The table lists mean nearest-neighbour distance and band gap for 10 films with (11-20) faces, all calculated with PBEsol in GPAW 26.7.0.

```
crystal          crystal structure    film  mean nearest-neighbour distance (Å)  band gap (eV)
MgCdTe2(11-20)                P3m1   4.6 Å                                 2.73           2.61
GaSb(11-20)               wurtzite  12.9 Å                                 2.63           0.68
Al2Cu(11-20)             CdI2 type   4.3 Å                                 2.52           0.00
GaCuPtAs(11-20)               P3m1   5.7 Å                                 2.43           0.00
Al2Co(11-20)                 P-3m1   6.9 Å                                 2.38           0.00
GaCuSeS(11-20)                P3m1   7.7 Å                                 2.32           0.71
In2PN(11-20)                  P3m1   3.8 Å                                 2.15           1.59
TaVC(11-20)                   P3m1   7.5 Å                                 2.02           0.00
ScB2(11-20)                 P6/mmm  10.9 Å                                 1.98           0.00
ZnSiO3(11-20)                  R3m  11.0 Å                                 1.76           2.60
```

Of all entries, MgCdTe2(11-20) comes out with the largest mean nearest-neighbour distance (2.73 Å) and ZnSiO3(11-20) with the smallest mean nearest-neighbour distance (1.76 Å). Across these crystals, mean nearest-neighbour distance and band gap do not follow each other in any evident way.